Table of elastic constant C33, elastic constant C12, maximum zone-centre phonon frequency without LO shift and elastic constant C13 for crystals that contain magnesium

We ran EAM calculations in LAMMPS for 7 crystals that contain magnesium, and the table gives their elastic constant C33, elastic constant C12, maximum zone-centre phonon frequency without LO shift and elastic constant C13.

```
crystal,C33 (GPa),C12 (GPa),"max. phonon at Γ, no LO shift (cm⁻¹)",C13 (GPa)
MgPd2Pt5 (I4/mmm),265.3,220.1,384,210
MgAuPd6 (P4/mmm),180.9,137.1,335,140
MgAlAu2 (P6_3/mmc),150.7,113.3,295,67
Mg3Au8Pd (P-4m2),156.3,91.0,221,105
Mg3Ag13 (P4mm),103.0,82.5,276,81
Mg2Cu3Au (R-3m),172.4,75.0,258,83
MgZr2Ti (P4/mmm),124.6,54.2,289,87
```

MgPd2Pt5 tops the table in maximum zone-centre phonon frequency without LO shift with 384 cm⁻¹, while Mg3Au8Pd comes last with 221 cm⁻¹. The maximum zone-centre phonon frequency without LO shift and the elastic constant C12 tend to rise together: a higher maximum zone-centre phonon frequency without LO shift usually comes with a higher elastic constant C12. An exception appears with MgZr2Ti (maximum zone-centre phonon frequency without LO shift 289 cm⁻¹, elastic constant C12 54.2 GPa) and Mg3Au8Pd (maximum zone-centre phonon frequency without LO shift 221 cm⁻¹, elastic constant C12 91.0 GPa): the crystal with the higher maximum zone-centre phonon frequency without LO shift, MgZr2Ti, has the lower elastic constant C12.